### Table of mean nearest-neighbour distance, work function, density of states near the Fermi level and surface energy for films that contain niobium

Calculated mean nearest-neighbour distance, work function, density of states near the Fermi level and surface energy for 12 films that contain niobium. Method: PBEsol. Code: Quantum ESPRESSO.

\begin{tabular}{lrrrrrr}
\hline
crystal & crystal structure & film & mean nearest-neighbour distance (Å) & work function (eV) & DOS within 0.2 eV of the Fermi level (states/eV per atom) & surface energy (J/m²) \\
\hline
NbW(100) & Cmmm & 9.6 Å & 2.69 & 4.0 & 1.247 & 3.676 \\
TiNbCu2(100) & P2/m & 9.6 Å & 2.60 & 3.9 & 1.083 & 2.368 \\
Nb2CoCuSn2(11-20) & P3m1 & 8.7 Å & 2.52 & 4.5 & 0.790 & 1.662 \\
NbMo2(100) & Fmmm & 4.8 Å & 2.52 & 4.0 & 1.471 & 3.394 \\
NbMoAs2(10-10) & P-3m1 & 8.6 Å & 2.49 & 4.6 & 0.767 & 1.635 \\
Nb6AsP5(010) & Imm2 & 10.1 Å & 2.48 & 4.6 & 0.531 & 3.074 \\
NbN(11-20) & WC type & 13.2 Å & 2.17 & 4.1 & 0.389 & 3.225 \\
Nb3CN2(100) & C2/m & 14.1 Å & 2.13 & 3.9 & 0.440 & 3.093 \\
Nb2CN(11-20) & P-6m2 & 7.4 Å & 2.13 & 4.0 & 0.719 & 3.017 \\
Nb4C3(11-20) & R3m & 6.2 Å & 2.07 & 3.8 & 0.762 & 3.448 \\
NbSi2C3(11-20) & P3m1 & 7.9 Å & 1.87 & 4.2 & 0.252 & 2.171 \\
TiNbO4(100) & I-4m2 & 3.9 Å & 1.87 & 4.0 & 0.368 & 0.606 \\
\hline
\end{tabular}

Largest value of density of states near the Fermi level is for NbMo2(100) (1.471 states/eV per atom). Smallest is for NbSi2C3(11-20) (0.252 states/eV per atom). Sorting by mean nearest-neighbour distance roughly sorts by density of states near the Fermi level too. A larger mean nearest-neighbour distance mostly goes with a higher density of states near the Fermi level. Compare NbN(11-20) and Nb4C3(11-20). NbN(11-20) has the larger mean nearest-neighbour distance, 2.17 Å against 2.07 Å. But its density of states near the Fermi level is lower, 0.389 states/eV per atom against 0.762 states/eV per atom. Close in mean nearest-neighbour distance, not in density of states near the Fermi level. NbMo2(100): 2.52 Å and 1.471 states/eV per atom. NbMoAs2(10-10): 2.49 Å and 0.767 states/eV per atom.